Calculations with MACE-MPA-0, performed in MACE, provide the elastic constant C44 and shear modulus of 11 crystals of four elements, which are shown in the table.

```
crystal            C44 (GPa)  shear modulus (GPa)
HfCrCN (P4/mmm)       123.13                157.8
AlGa7P6N2 (R3m)        39.50                 43.4
GaBSbN (P3m1)          20.78                 26.1
KLaCr2O6 (P4/mmm)      76.20                 69.9
LiGaAgPt (F-43m)       36.76                 12.9
ZnCo3Au3Pd (P4mm)      76.60                 56.5
SrNbAl2O6 (P-3m1)      97.13                 53.2
SrEuTeSe (R3m)         32.33                 25.4
TaNbAl2O8 (I-4m2)      35.08                 65.1
AlBPN (P3m1)           56.43                 72.4
MgZnCuO3 (P3m1)        25.49                 31.3
```

- In general, the elastic constant C44 is higher where the shear modulus is higher, with some exceptions.
- Not every pair follows this rule. With 72.4 GPa against 53.2 GPa, AlBPN has a higher shear modulus than SrNbAl2O6, but its elastic constant C44 is lower: 56.43 GPa compared with 97.13 GPa.
- Grouping the table shows a difference in elastic constant C44: a mean of 32.35 GPa for the 3 crystals that contain gallium, and 65.30 GPa for the rest.
- Among the crystals in the table, HfCrCN has the highest elastic constant C44, at 123.13 GPa, and GaBSbN the lowest, at 20.78 GPa.